### Table of maximum zone-centre phonon frequency without LO shift, elastic constant C11 and transverse speed of sound for crystals that contain titanium

Listed here are 12 crystals that contain titanium with their maximum zone-centre phonon frequency without LO shift, elastic constant C11 and transverse speed of sound. These are calculated values, obtained with SevenNet-l3i5+D3(BJ) in SevenNet, not measurements.

\begin{tabular}{lrrrr}
\hline
crystal & structure & max. phonon at Γ, no LO shift (cm⁻¹) & C11 (GPa) & transverse speed of sound (km/s) \\
\hline
HfTiPb2O6 & Fm-3m & 825.55 & 310.23 & 2.88 \\
Ti2Si3C5 & R3m & 893.98 & 284.83 & 3.70 \\
Ti2NiPtGe2 & P-4m2 & 290.63 & 231.73 & 2.39 \\
MgTi2NiO6 & R3 & 677.60 & 300.63 & 4.05 \\
MgTiO3 & cubic perovskite & 638.91 & 355.60 & 4.89 \\
TiSiO4 & F-43m & 1043.95 & 126.88 & 3.56 \\
Mg2TiSiO6 & R3 & 725.27 & 363.15 & 4.93 \\
HfTiPb2O6 & P4mm & 760.99 & 254.65 & 2.43 \\
TiSnPb2O6 & P4mm & 731.46 & 250.27 & 2.61 \\
Mg2HfTiO6 & R3 & 679.51 & 296.26 & 3.68 \\
TiZn2PbO6 & R3 & 656.62 & 266.71 & 2.85 \\
Ba2TiPbO6 & Fm-3m & 708.92 & 245.24 & 3.33 \\
\hline
\end{tabular}

Of the crystals listed, Mg2TiSiO6 has the highest elastic constant C11, at 363.15 GPa, and TiSiO4 has the lowest elastic constant C11, at 126.88 GPa. The transverse speed of sound and the elastic constant C11 tend to go together here. Where the transverse speed of sound is higher, the elastic constant C11 is mostly higher as well. One exception is TiSiO4. Its transverse speed of sound is higher than that of HfTiPb2O6 (P4mm) (3.56 km/s against 2.43 km/s), yet its elastic constant C11 is lower (126.88 GPa against 254.65 GPa).